**Crystals that contain germanium: mean nearest-neighbour distance, maximum zone-centre phonon frequency without LO shift and elastic constant C11**

MACE calculations with MACE-MPA-0 give the mean nearest-neighbour distance, maximum zone-centre phonon frequency without LO shift and elastic constant C11 listed here for 9 crystals that contain germanium.

| crystal | mean nearest-neighbour distance (Å) | max. phonon at Γ, no LO shift (cm⁻¹) | C11 (GPa) |
|---|---|---|---|
| V6FeGe (Pm-3) | 2.319 | 181.4 | 286 |
| Si3GeC2 (I-4m2) | 1.995 | 684.7 | 244 |
| SiGe3Sn2 (P3m1) | 2.529 | 304.3 | 92 |
| TaPtGe (P4/nmm) | 2.582 | 214.5 | 97 |
| MgGeSe3 (R-3) | 2.605 | 230.0 | 79 |
| ZrHfVGeO8 (I-4) | 1.883 | 741.9 | 313 |
| Sr2RuGeO6 (I4/m) | 2.069 | 673.3 | 252 |
| SiGe (zinc blende) | 2.416 | 315.7 | 115 |
| Mg4SiGeO8 (P3m1) | 1.824 | 894.3 | 153 |

Where the elastic constant C11 is higher, the mean nearest-neighbour distance is usually smaller. V6FeGe does not fit this trend. Its elastic constant C11 is higher than that of Mg4SiGeO8 (286 GPa against 153 GPa), yet its mean nearest-neighbour distance is larger (2.319 Å against 1.824 Å). Among the 3 crystals that contain oxygen, the mean elastic constant C11 is 239 GPa. Among the others it is 152 GPa. The highest elastic constant C11 belongs to ZrHfVGeO8 (313 GPa), the lowest to MgGeSe3 (79 GPa).